For 17 crystals of space group Cm, the Debye temperature, formation energy and bulk modulus were obtained from PET-OMat-S calculations carried out with UPET, and the results are collected in the following table.

| crystal | elastic Debye temperature (K) | formation energy (eV/atom) | bulk modulus (GPa) |
|---|---|---|---|
| Li4Al2Ga4GeSn | 269 | -0.1907 | 44.17 |
| ScGa3In2N6 | 473 | -0.4758 | 141.46 |
| Mg3Zn2CdTe6 | 187 | -0.6666 | 36.08 |
| Hf4TeSe2S5 | 226 | -1.4113 | 41.88 |
| K4Na2Al2As3P | 261 | -0.5687 | 21.67 |
| GaAgHg2SeS3 | 191 | -0.3173 | 50.63 |
| Ge13C3 | 371 | 0.4263 | 72.82 |
| GePb6C | 102 | 0.4366 | 30.65 |
| Li4SiGeTe6 | 173 | -0.5354 | 21.98 |
| K3Na3Cu6As4 | 195 | -0.2814 | 24.37 |
| ScAl2GaN4 | 658 | -1.2087 | 166.64 |
| CoIr2Ru | 384 | 0.0293 | 257.15 |
| NaLiSi4N6 | 946 | -1.1338 | 167.05 |
| BaSrCd4Si4 | 219 | -0.1541 | 50.27 |
| In6As5P | 245 | -0.2316 | 49.20 |
| Al5Co4Au | 405 | -0.3427 | 141.77 |
| ZnCd2HgSe4 | 187 | -0.5260 | 45.66 |

As a rule, those crystals whose bulk modulus is higher also have a Debye temperature that is higher. Not every crystal fits. ZnCd2HgSe4 has a higher bulk modulus than K4Na2Al2As3P (45.66 GPa against 21.67 GPa), but a lower Debye temperature (187 K against 261 K).

Similarly, whereas GaAgHg2SeS3 has a higher bulk modulus than Li4Al2Ga4GeSn (50.63 GPa and 44.17 GPa respectively), the Debye temperature of GaAgHg2SeS3 is lower than that of Li4Al2Ga4GeSn, with values of 191 K and 269 K. The bulk modulus ranges from 21.67 GPa for K4Na2Al2As3P to 257.15 GPa for CoIr2Ru. Those 3 crystals in the table that contain nitrogen average 158.38 GPa in bulk modulus, while the others average 63.45 GPa.